For this part of the work we calculated the maximum atomic spin moments of 6 crystals of space group I4_1/amd, using HSE06 as implemented in the unnamed code, and the results are collected in the table below. The structures used here were relaxed beforehand with PBE. The column for mean atomic mass is derived from the formulas alone and required no calculation.

| crystal | mean atomic mass (u) | max. spin moment of an atom (μB) |
|---|---|---|
| VO2 | 28 | 0.84 |
| CaMnO2 | 32 | 4.33 |
| NdCuO2 | 60 | 2.88 |
| CaMnSe2 | 63 | 4.54 |
| NdAgO2 | 71 | 2.90 |
| CsNdO2 | 77 | 2.88 |

We see no clear relation between the maximum atomic spin moment and the mean atomic mass in this table. The largest maximum atomic spin moment in the table belongs to CaMnSe2 (4.54 μB), and the smallest to VO2 (0.84 μB).